The entries of the following table give the minimum optical phonon frequency and mean nearest-neighbour distance of 15 crystals that contain gallium, as computed with PBEsol in the unnamed plane-wave code. Unlike the other columns, the mean atomic mass does not come from the calculations. It is fixed by the formula of each crystal.

| crystal | min. optical phonon at Γ (cm⁻¹) | mean atomic mass (u) | mean nearest-neighbour distance (Å) |
|---|---|---|---|
| Al4GaP7N12 (P3m1) | -700 | 23 | 1.78 |
| AlGaO3 (R-3c) | -175 | 29 | 1.84 |
| YGa2N3 (P2_1/m) | -88 | 45 | 1.98 |
| YV2GaO8 (I-4) | -61 | 32 | 1.80 |
| GaIn4P5 (R3m) | 39 | 68 | 2.49 |
| AlGa3Sb3As (Cm) | 44 | 85 | 2.55 |
| Ga3Sb2P (Imm2) | 51 | 81 | 2.46 |
| GaIn3Te4 (P-1) | 56 | 116 | 3.01 |
| GaRe3 (Pm-3n) | 59 | 157 | 2.51 |
| MnGaPt2 (Heusler) | 76 | 129 | 2.66 |
| Ga3RuC4 (Immm) | 83 | 45 | 1.81 |
| Sc4GaN5 (R-3m) | 101 | 32 | 2.20 |
| ScAlGa2O6 (Cm) | 106 | 31 | 1.87 |
| Ta2GaC (R3m) | 111 | 111 | 2.32 |
| AlGaCO (R3m) | 144 | 31 | 1.93 |

Of the crystals listed, AlGaCO has the highest minimum optical phonon frequency (144 cm⁻¹), while the lowest minimum optical phonon frequency belongs to Al4GaP7N12 (-700 cm⁻¹). Within this set, the minimum optical phonon frequency of a crystal gives little indication of its mean atomic mass. Negative entries in the phonon frequencies listed here should be read as imaginary frequencies, and their presence means that the structure is not stable in the form considered.